Table of distance to the site's neighbours and change in volume per atom for point defects in crystals that contain zirconium

This table gives calculated distance to the site's neighbours and change in volume per atom for 9 point defects in crystals that contain zirconium. The method is rev-vdW-DF2, and the calculations were done in VASP.

```
crystal	crystal structure	defect	mean distance to neighbours (Å)	change in volume (%)
ZrHfSe4	P-3m1	12.5% Sb	3.035	0.6
ZrSn3S8	C2/m	12.5% Sb	2.902	7.5
ZrHfTe2Se2	P-3m1	Ti-doped, cell of 24 atoms	2.799	-1.3
ZrTaTe4	P-3m1	6.25% Br	2.785	-0.3
ZrHf3Se5S3	Cm	Br-doped, cell of 24 atoms	2.784	-0.2
ZrPtTe2S2	Pm	Br-doped, cell of 24 atoms	2.723	-0.8
Zr2TiSe6	C2/m	Ta-doped, cell of 27 atoms	2.606	-1.7
ZrHf2Te2Se4	P3m1	P-doped, cell of 36 atoms	2.559	-1.5
Zr2HfS6	P-3m1	Ti-doped, cell of 36 atoms	2.471	-1.2
```

In most pairs of crystals, the one with the larger change in volume per atom also has the larger distance to the site's neighbours. Br-doped ZrHf3Se5S3 and Ti-doped ZrHfTe2Se2 go against this. Although Br-doped ZrHf3Se5S3 has the larger change in volume per atom of the two (−0.2 % and −1.3 %), its distance to the site's neighbours of 2.784 Å is smaller than the 2.799 Å of Ti-doped ZrHfTe2Se2. The tendency also fails for Ti-doped Zr2HfS6 and Ta-doped Zr2TiSe6. With −1.2 % against −1.7 %, Ti-doped Zr2HfS6 has the larger change in volume per atom, but its distance to the site's neighbours is smaller: 2.471 Å compared with 2.606 Å for Ta-doped Zr2TiSe6. The change in volume per atom is largest for ZrSn3S8 with 12.5% Sb, at 7.5 %, and smallest for Ta-doped Zr2TiSe6, at −1.7 %.